**Table of effective electron mass and band gap for crystals that contain caesium**

The following 10 crystals that contain caesium were calculated with r2SCAN, using Quantum ESPRESSO. For each crystal the table shows the effective electron mass and band gap. We took the structures as relaxed with PBEsol and did not relax them again.

| crystal | electron mass (mₑ) | band gap (eV) |
|---|---|---|
| CsRb3Cl4 (Im-3m) | 0.37 | 5.8 |
| CsCl (rock salt) | 0.41 | 5.5 |
| CsMgF3 (cubic perovskite) | 0.44 | 8.0 |
| Cs3RbCl4 (Im-3m) | 0.41 | 5.8 |
| CsCdF3 (cubic perovskite) | 0.42 | 4.1 |
| CsRbPdCl6 (F-43m) | 0.80 | 1.6 |
| CsCaF3 (cubic perovskite) | 0.45 | 8.1 |
| CsNaS (P4/nmm) | 0.63 | 3.1 |
| CsAu (CsCl type) | 0.24 | 1.3 |
| CsCuS2 (Cmcm) | 0.97 | 1.1 |

Knowing the band gap of a crystal in this table tells you little about its effective electron mass. The effective electron mass is largest for CsCuS2 (0.97 mₑ) and smallest for CsAu (0.24 mₑ).